Here we list band gap and effective electron mass for 9 crystals that contain barium. The calculations used SCAN and were run in VASP. Structure relaxation was done with PBEsol prior to the calculations listed here. Mean atomic mass comes from the chemical formula, not from the calculations.

```
crystal     structure  band gap (eV)  mean atomic mass (u)  electron mass (mₑ)
Ba3ZrTi2O9       Pmm2           2.61                  49.5                0.81
Ba3Hf2TiO9      P-3m1           3.08                  64.1                0.72
Ba2SrTi3O9         Pm           2.41                  43.3                0.71
Ba3HfTi2O9     P4/mmm           2.13                  55.3                0.69
BaBr2            Pnma           4.74                  99.0                0.64
Ba2ScTaO6        Pmm2           1.51                  59.7                0.51
Ba2TiPbO6      P4/mmm           0.94                  62.6                0.29
BaSn3Pb2O9     P4/mmm           1.93                  70.1                0.25
BaPbCl6          R-3m           0.68                  69.7                0.25
```

Crystals with a larger effective electron mass mostly have a larger band gap as well. There are exceptions. One exception is Ba3ZrTi2O9. It has a larger effective electron mass than BaBr2 (0.81 mₑ against 0.64 mₑ), but its band gap is smaller (2.61 eV against 4.74 eV). The band gap is largest for BaBr2 and smallest for BaPbCl6. The values are 4.74 eV and 0.68 eV. The 3 crystals that contain lead have a mean band gap of 1.18 eV. The others have a mean of 2.75 eV.